**Films with (100) faces and their calculated surface energy relative to the bulk and H2, electron affinity and ionisation energy**

Calculations with r2SCAN in GPAW give the surface energy relative to the bulk and H2, electron affinity and ionisation energy for the 6 films with (100) faces in the table below.

| crystal | crystal structure | film | surface energy against bulk and H2 (J/m²) | electron affinity (eV) | ionisation energy (eV) |
|---|---|---|---|---|---|
| Si5Ge(100) | Imm2 | 3.9 Å, H-capped | 0.17 | 2.86 | 5.2 |
| Ge(100) | P4_32_12 | 11.9 Å, H-capped | 0.42 | 3.76 | 5.1 |
| SiSn(100) | Imm2 | 4.2 Å, H-capped | 0.24 | 2.96 | 5.1 |
| Si3Sn(100) | Pmn2_1 | 6.0 Å, H-capped | 0.18 | 3.29 | 4.9 |
| SiGe2(100) | Imma | 5.9 Å, H-capped | 0.28 | 3.03 | 4.8 |
| SiGe3(100) | C2/m | 13.0 Å, H-capped | 0.31 | 3.62 | 4.6 |

There is a tendency for the surface energy relative to the bulk and H2 and the electron affinity to rise together: crystals with a higher surface energy relative to the bulk and H2 usually have a larger electron affinity. One exception: SiSn(100) has a higher surface energy relative to the bulk and H2 than Si3Sn(100) (0.24 J/m² against 0.18 J/m²), while its electron affinity is smaller (2.96 eV against 3.29 eV).